Results for films with (10-11) faces: work function and surface energy

The table lists the work function and surface energy of 10 films with (10-11) faces, calculated with PBEsol in VASP 6.6.1.

| crystal | crystal structure | film | work function (eV) | surface energy (J/m²) |
|---|---|---|---|---|
| In4Te3(10-11) | R-3m | 11.1 Å | 4.230 | 0.36 |
| Ba2P(10-11) | R-3m | 3.9 Å | 2.468 | 0.41 |
| CaSi2(10-11) | R-3m | 16.1 Å | 3.863 | 1.02 |
| Ag(10-11) | R-3m | 12.3 Å | 4.526 | 1.03 |
| Al3Ni2(10-11) | R-3m | 4.7 Å | 4.373 | 1.68 |
| AlGaFe3(10-11) | R-3m | 8.3 Å | 4.381 | 2.07 |
| Hf2SeN2(10-11) | P-3m1 | 8.4 Å | 3.436 | 2.17 |
| FeNi2Pt2(10-11) | R-3m | 4.6 Å | 5.451 | 2.25 |
| ZrCo6Si6(10-11) | P6/mmm | 11.0 Å | 5.010 | 2.32 |
| Ni2Pt(10-11) | P-3m1 | 6.4 Å | 5.186 | 2.40 |

The work function ranges from 2.468 eV for Ba2P(10-11) to 5.451 eV for FeNi2Pt2(10-11). A larger work function tends to go with a higher surface energy in this table. The tendency does not hold between Ag(10-11) and Hf2SeN2(10-11): the work function is 4.526 eV for Ag(10-11) and 3.436 eV for Hf2SeN2(10-11), but the surface energy is 1.03 J/m² for Ag(10-11) and 2.17 J/m² for Hf2SeN2(10-11), so Ag(10-11) has the lower surface energy. Averaged over the 3 crystals that contain nickel, the work function is 5.003 eV, compared with 3.988 eV for the rest.